We now look at 18 films with (10-11) faces. Their mean nearest-neighbour distance and surface energy, as given below, come from EAM calculations carried out in LAMMPS 22 Jul 2025.

| crystal | crystal structure | film | mean nearest-neighbour distance (Å) | surface energy (J/m²) |
|---|---|---|---|---|
| Ru(10-11) | hcp | 10.2 Å | 2.645 | 2.978 |
| Re(10-11) | hcp | 10.5 Å | 2.707 | 2.498 |
| NiCu4(10-11) | R-3m | 8.6 Å | 2.480 | 2.349 |
| FeNi2Pt2(10-11) | R-3m | 6.9 Å | 2.474 | 2.178 |
| Cu3Pt2(10-11) | R-3m | 9.2 Å | 2.534 | 2.156 |
| Cu3Pd2(10-11) | R-3m | 7.0 Å | 2.536 | 1.692 |
| AlNi(10-11) | P6/mmm | 7.6 Å | 2.445 | 1.631 |
| Cu4Au(10-11) | R-3m | 6.9 Å | 2.508 | 1.429 |
| AlCu(10-11) | R-3m | 9.6 Å | 2.444 | 1.361 |
| AlCu4(10-11) | R-3m | 9.0 Å | 2.513 | 1.348 |
| Al4Ni(10-11) | R-3m | 9.8 Å | 2.641 | 1.091 |
| AlAu4(10-11) | R-3m | 10.3 Å | 2.768 | 1.073 |
| AlAg(10-11) | R-3m | 5.1 Å | 2.760 | 1.054 |
| AgAu4(10-11) | R-3m | 5.0 Å | 2.706 | 1.043 |
| AgAu(10-11) | R-3m | 5.0 Å | 2.731 | 1.034 |
| Al(10-11) | P6_3/mmc | 7.8 Å | 2.794 | 0.987 |
| Ag(10-11) | P6_3/mmc | 11.4 Å | 2.862 | 0.683 |
| Mg(10-11) | R-3m | 11.0 Å | 3.138 | 0.371 |

There is a general tendency for the surface energy to be lower in crystals whose mean nearest-neighbour distance is larger. Not every pair follows this. Although Ru(10-11) has a larger mean nearest-neighbour distance than AlCu(10-11) (2.645 Å against 2.444 Å), its surface energy is higher (2.978 J/m² against 1.361 J/m²). The 4 crystals that contain silver have a mean surface energy of 0.954 J/m², while the others have a mean of 1.653 J/m².